None of the values below were measured. The density, formation energy and volume per atom of these 12 crystals that contain gold were calculated with optB88-vdW in SIESTA. The column for mean atomic mass is the exception here: it is read off the formula, not computed.

| crystal | structure | mean atomic mass (u) | density (g/cm³) | formation energy (eV/atom) | volume per atom (Å³) |
|---|---|---|---|---|---|
| AuO2 | Fmmm | 76.32 | 8.058 | 0.27 | 15.7 |
| In2Cu2Ag3Au | Pmm2 | 109.66 | 10.162 | 0.15 | 17.9 |
| GaAuTeSe | R3m | 118.32 | 7.497 | -0.06 | 26.2 |
| Zr3Cu3AuPb2 | P-62m | 119.52 | 10.251 | -0.12 | 19.4 |
| ZnAg2Au | Pmm2 | 119.52 | 11.836 | -0.10 | 16.8 |
| Ni3Au3Sn2 | Pmm2 | 125.55 | 12.614 | 0.10 | 16.5 |
| Zr3Cu2Au2Pb2 | Amm2 | 134.34 | 11.178 | -0.13 | 20.0 |
| In2Ag3Au3 | Pmm2 | 143.02 | 12.355 | 0.02 | 19.2 |
| Zr3CuAu3Pb2 | P-62m | 149.17 | 12.010 | -0.15 | 20.6 |
| La2AuPt | Amm2 | 167.47 | 10.488 | -1.04 | 26.5 |
| InAu2 | P6_3/mmc | 169.59 | 14.124 | -0.08 | 19.9 |
| AuHg3 | Pm-3n | 199.69 | 15.550 | -0.02 | 21.3 |

By and large, the higher the density, the higher the mean atomic mass. The tendency has exceptions, among them Ni3Au3Sn2 and La2AuPt. Although the density of Ni3Au3Sn2 is higher, at 12.614 g/cm³ against 10.488 g/cm³, its mean atomic mass is lower: 125.55 u against 167.47 u. The explanation is space. Each atom of La2AuPt occupies 26.5 Å³, compared with 16.5 Å³ in Ni3Au3Sn2, and that more than offsets the greater mass of its atoms. Looking at density alone, AuHg3 leads with 15.550 g/cm³, and GaAuTeSe trails with 7.497 g/cm³.